Computed density and formation energy of crystals that contain lead

Here 10 crystals that contain lead are listed with density and formation energy. These values were calculated in GPAW with PBEsol.

```
crystal,density (g/cm³),formation energy (eV/atom)
Ge2SnPb5C4 (P3m1),8.798,1.02
HgPbBi2 (P3m1),8.884,0.21
Fe6Si3SnPb2 (P3m1),8.729,-0.04
HgPbTeSe (P3m1),7.130,-0.15
Ge3PbTeSe3 (P4/mmm),6.649,-0.18
ScPb2BiS6 (Fm-3m),5.737,-0.33
BaPdPb2O4 (I4/mmm),9.099,-1.14
NbSnPb2O6 (P4/mmm),8.914,-1.73
BaSn2PbO6 (I4mm),8.113,-1.88
SnPbF4 (R-3m),6.699,-2.24
```

The formation energy is highest for Ge2SnPb5C4 (1.02 eV/atom). It is lowest for SnPbF4 (−2.24 eV/atom). Across this table, knowing the formation energy of a crystal says little about its density. Crystals that contain oxygen number 3. Their formation energy averages −1.58 eV/atom. The rest average −0.24 eV/atom.